**Gap between filled and empty levels, maximum shift of a host atom and defect formation energy of point defects in crystals that contain cadmium**

For 10 point defects in crystals that contain cadmium, the gap between filled and empty levels, maximum shift of a host atom and defect formation energy were calculated with PBEsol in the unnamed plane-wave code and are given in the table.

| crystal | crystal structure | defect | gap between filled and empty levels (eV) | max. shift of a host atom (Å) | defect formation energy (eV) |
|---|---|---|---|---|---|
| KCd4P3 | R-3m | K vacancy, −3% biaxial strain in the (0001) plane, cell of 31 atoms | 0.00 | 0.1 | 1.9 |
| CdHg3Te4 | Pmm2 | Hg vacancy (site 2 of 4), cell of 31 atoms | 0.00 | 0.3 | 1.6 |
| CdHg4S5 | I-4m2 | Cd interstitial, cell of 31 atoms | 0.00 | 1.9 | 1.7 |
| CdPbAs2 | I-42d | As vacancy, cell of 31 atoms | 0.00 | 0.6 | 0.4 |
| CdAg2GeTe4 | I-4 | Ag vacancy (site 1 of 2), cell of 31 atoms | 0.00 | 0.3 | 0.5 |
| CdSe | Cmc2_1 | Cd interstitial, −0.8% biaxial strain in the (11-20) plane, cell of 33 atoms | 0.29 | 0.2 | 1.7 |
| Cd2TeSe | C222 | Cd-on-Te antisite, −3.6% biaxial strain in the (110) plane, cell of 32 atoms | 0.57 | 0.8 | 2.4 |
| BeCd3Se2S2 | Cmm2 | Be interstitial, cell of 33 atoms | 0.99 | 2.8 | 1.7 |
| Mg3Cd3Te2S4 | Pm | Te vacancy (site 1 of 2), cell of 47 atoms | 1.16 | 0.8 | 2.0 |
| Mg2ZnCdO4 | Pmm2 | O vacancy (site 1 of 4), cell of 31 atoms | 1.61 | 0.3 | 4.5 |

Defect formation energy ranges from 0.4 eV for the As vacancy in CdPbAs2 to 4.5 eV for the O vacancy in Mg2ZnCdO4. The tendency is clear but not strict: a higher defect formation energy usually means a larger gap between filled and empty levels. The K vacancy in KCd4P3 and the Cd interstitial in CdSe do not fit. The defect formation energy is higher for the K vacancy in KCd4P3 (1.9 eV against 1.7 eV), while the gap between filled and empty levels of the K vacancy in KCd4P3 is smaller (0.00 eV against 0.29 eV).